Calculated maximum zone-centre phonon frequency without LO shift, minimum optical phonon frequency and volume per atom of crystals of space group P6_3/m

For 12 crystals of space group P6_3/m, the maximum zone-centre phonon frequency without LO shift, minimum optical phonon frequency and volume per atom listed here come from calculations with PBE, carried out in the unnamed code. Unlike the other columns, the mean atomic mass needs no calculation of this kind, since it comes straight from the formula.

```
crystal    mean atomic mass (u)  max. phonon at Γ, no LO shift (cm⁻¹)  min. optical phonon at Γ (cm⁻¹)  volume per atom (Å³)
Sn3N4                      58.9                                   732                               55                  17.2
Ge3N4                      39.1                                   867                              105                  12.7
Sc2P3H3O9                  19.4                                  2424                               79                  14.5
Ge3As4                     73.9                                   260                             -106                  27.8
InMo3Te3                  112.2                                   268                               28                  26.5
Sc3Ru2                     67.4                                   378                               45                  19.9
Ge3Sb4                    100.7                                   205                              -49                  34.6
Hf3Ru2                    147.5                                   362                               56                  19.9
Sn3P4                      68.6                                   357                             -146                  30.2
Ge3P4                      48.8                                   387                             -177                  24.2
Si3N4                      20.0                                  1027                              176                  10.6
Sn3Sb4                    120.5                                   165                              -44                  40.0
```

The minimum optical phonon frequency and the volume per atom tend to pull in opposite directions: where the minimum optical phonon frequency is higher, the volume per atom is usually smaller. The trend does not always hold. Sn3Sb4 has a higher minimum optical phonon frequency than Ge3P4 (-44 cm⁻¹ against -177 cm⁻¹), yet its volume per atom is larger: 40.0 Å³ compared with 24.2 Å³. Of all the crystals listed, Si3N4 has the highest minimum optical phonon frequency, namely 176 cm⁻¹, and Ge3P4 the lowest, namely -177 cm⁻¹. Taken as a group, the 3 crystals that contain nitrogen reach an average minimum optical phonon frequency of 112 cm⁻¹, whereas the rest average -35 cm⁻¹. In the table of phonon frequencies, a negative entry is the usual way of writing an imaginary frequency, and its presence tells us that the structure is not stable in this form.